### Results for crystals of space group P6_3/mmc: electron mean free path at 300 K, basal-plane phonon-limited resistivity at 300 K and density

The electron mean free path at 300 K, basal-plane phonon-limited resistivity at 300 K and density of 10 crystals of space group P6_3/mmc were computed at the r2SCAN level with the unnamed plane-wave code. The table below collects the results.

```
crystal   electron mean free path at 300 K (nm)  basal-plane phonon-limited resistivity at 300 K (μΩ cm)  density (g/cm³)
Ag3Au                                     34.29                                                     3.02            12.43
Ti3InN2                                    2.46                                                    85.64             6.26
MgAg3                                     30.59                                                     3.80             8.27
IrRu3                                      7.84                                                     8.07            15.06
Cu3Pd                                     31.10                                                     3.04             9.96
Nb2Al3Ir                                   4.70                                                    63.93             8.22
Ti2In                                      1.71                                                   133.57             6.34
Ti3GaN2                                    2.61                                                    82.75             5.68
Cu3Ir                                      5.86                                                    17.78            12.97
Ti2GaN                                     7.59                                                    21.07             5.78
```

At 15.06 g/cm³, IrRu3 showed the highest density of the table. Ti3GaN2 showed the lowest density, at 5.68 g/cm³. Crystals with a higher density mostly had a lower basal-plane phonon-limited resistivity at 300 K. Against this tendency, the basal-plane phonon-limited resistivity at 300 K of IrRu3 (8.07 μΩ cm) was higher than that of Ag3Au (3.02 μΩ cm), even though its density was higher (15.06 g/cm³ against 12.43 g/cm³). Although Ti3GaN2 and Ti2GaN were nearly matched in density (5.68 g/cm³ against 5.78 g/cm³), the basal-plane phonon-limited resistivity at 300 K came out at 82.75 μΩ cm for Ti3GaN2 and 21.07 μΩ cm for Ti2GaN. The mean density was 6.01 g/cm³ for the 4 crystals that contain titanium, and 11.15 g/cm³ for the rest.